I used GPAW with HSE06@PBE to calculate the electron affinity and minimum direct gap for 8 films with (100) faces. The table gives the values I obtained. Before these calculations, I had relaxed the crystal structures with r2SCAN.

| crystal | crystal structure | film | electron affinity (eV) | minimum direct gap (eV) |
|---|---|---|---|---|
| Li2GeO3(100) | Cmc2_1 | 4.8 Å | 1.82 | 5.5 |
| GaAlN2(100) | Pca2_1 | 10.9 Å | 3.10 | 3.5 |
| KAuS(100) | Cmcm | 12.5 Å | 2.16 | 3.0 |
| Li2GePbS4(100) | I-42m | 9.7 Å | 4.04 | 2.9 |
| ZnCd2Se2S(100) | I-4m2 | 8.4 Å | 3.97 | 2.4 |
| ZnCd2Te3(100) | Imm2 | 6.7 Å | 3.42 | 2.3 |
| AlGa2P3(100) | C2 | 5.8 Å | 4.73 | 1.2 |
| Al2GaSb2As(100) | Imm2 | 6.4 Å | 4.57 | 1.1 |

Crystals with a larger electron affinity mostly have a smaller minimum direct gap, though this is a tendency and not a strict rule. An example that breaks the pattern is Li2GePbS4(100) compared with ZnCd2Te3(100). Its electron affinity (4.04 eV) is larger than that of ZnCd2Te3(100) (3.42 eV), and still its minimum direct gap (2.9 eV) is larger than the 2.3 eV of ZnCd2Te3(100). The minimum direct gap ranges from 1.1 eV for Al2GaSb2As(100) to 5.5 eV for Li2GeO3(100). Averaged over the 3 crystals that contain gallium, the minimum direct gap is 1.9 eV. For the remaining crystals the average is 3.2 eV.